**Table of Fermi velocity and mean nearest-neighbour distance for crystals of two elements**

Each row holds one of 8 crystals of two elements. The columns give the Fermi velocity and mean nearest-neighbour distance, calculated with mBEEF in VASP.

```
crystal    structure  mean Fermi velocity (×10⁵ m/s)  mean nearest-neighbour distance (Å)
MoC          WC type                            5.89                                2.183
PdGe     zinc blende                            9.32                                2.412
AlNi       CsCl type                            7.33                                2.472
VRe        CsCl type                            5.22                                2.601
AlPt       CsCl type                            9.78                                2.631
VMo3            Immm                            6.84                                2.677
W3Mo           Fm-3m                            5.61                                2.716
AgAu            Pmmn                           11.92                                2.854
```

- These data show no clear dependence of the mean nearest-neighbour distance on the Fermi velocity.
- A mean Fermi velocity of 6.11 ×10⁵ m/s holds for the 3 crystals that contain molybdenum. The remaining crystals give a mean of 8.71 ×10⁵ m/s.
- The Fermi velocity ranges from 5.22 ×10⁵ m/s for VRe to 11.92 ×10⁵ m/s for AgAu.